Crystals of space group Cmmm: minimum direct gaps from calculations

What you see in the table are the minimum direct gaps of 14 crystals of space group Cmmm, calculated with LDA using FLEUR. The geometry of each crystal comes from an earlier relaxation with PBEsol. The column with the mean atomic mass needs no calculation at all. You can read it off the formula.

| crystal | mean atomic mass (u) | minimum direct gap (eV) |
|---|---|---|
| ZrHfO4 | 56 | 3.570 |
| Si3SnO8 | 28 | 3.321 |
| LuTaO4 | 70 | 2.639 |
| SiGe3O8 | 31 | 2.189 |
| SnSiO4 | 35 | 2.055 |
| BaCa2Ti3O9 | 34 | 1.994 |
| BaSr2Ti3O9 | 40 | 1.963 |
| TaAlO4 | 45 | 1.780 |
| TiSnO4 | 38 | 1.635 |
| GeTeO4 | 44 | 1.618 |
| TiGeO4 | 31 | 1.160 |
| ScAlIn2N4 | 45 | 1.049 |
| TiSiO4 | 23 | 1.005 |
| TaAsO4 | 53 | 1.003 |

If you scan the minimum direct gap column, the top value belongs to ZrHfO4 with 3.570 eV and the bottom value to TaAsO4 with 1.003 eV. Knowing the minimum direct gap of a crystal here doesn't let you guess its mean atomic mass. There is no clear pattern between them. In the series TiSiO4 1.005 eV, TiGeO4 1.160 eV, TiSnO4 1.635 eV we swap one element for the next one down its group, and each swap raises the minimum direct gap.